## Computed mean nearest-neighbour distance, surface energy, ionisation energy and electron affinity for films with (010) faces

The table below lists the mean nearest-neighbour distance, surface energy, ionisation energy and electron affinity of 13 films with (010) faces, all calculated with PBEsol in GPAW.

| crystal | crystal structure | film | mean nearest-neighbour distance (Å) | surface energy (J/m²) | ionisation energy (eV) | electron affinity (eV) |
|---|---|---|---|---|---|---|
| CuAsS(010) | Pnma | 3.8 Å | 2.209 | 0.446 | 5.0 | 5.00 |
| Ge2SnSe3(010) | Cm | 8.0 Å | 2.612 | 0.283 | 4.8 | 4.04 |
| Si2Ge3C(010) | Cm | 7.2 Å | 2.049 | 1.061 | 4.8 | 4.65 |
| Cu2GeSe3(010) | Cc | 17.6 Å | 2.371 | 0.430 | 4.9 | 4.78 |
| Ga3SbAs2(010) | Cc | 7.1 Å | 2.459 | 0.517 | 4.8 | 3.97 |
| Ga2S3(010) | Cc | 9.6 Å | 2.248 | 0.504 | 6.2 | 4.31 |
| HfSnO4(010) | Cmmm | 13.7 Å | 2.021 | 1.242 | 7.4 | 5.58 |
| PdS2(010) | Pbca | 8.4 Å | 2.152 | 0.643 | 4.9 | 4.91 |
| InTe(010) | C2/m | 6.7 Å | 2.761 | 0.455 | 4.8 | 4.67 |
| AlGaS3(010) | C2/m | 3.6 Å | 2.233 | 0.367 | 5.7 | 4.19 |
| GeSnO4(010) | Cmmm | 13.1 Å | 1.936 | 1.130 | 7.5 | 6.50 |
| Ge4Te2SeS(010) | Cm | 6.0 Å | 2.523 | 0.416 | 4.8 | 4.27 |
| GeSnTeSe(010) | R3m | 6.3 Å | 2.638 | 0.440 | 4.5 | 4.23 |

The mean nearest-neighbour distance and the surface energy pull in opposite directions for most of these crystals, a larger mean nearest-neighbour distance generally coming with a lower surface energy. The trend is not without exceptions. The mean nearest-neighbour distance of InTe(010) is larger than that of AlGaS3(010), 2.761 Å compared with 2.233 Å, but the surface energy of InTe(010) is higher: 0.455 J/m² against 0.367 J/m². Among the 4 crystals that contain selenium, the mean surface energy comes to 0.392 J/m², whereas the other crystals average 0.707 J/m².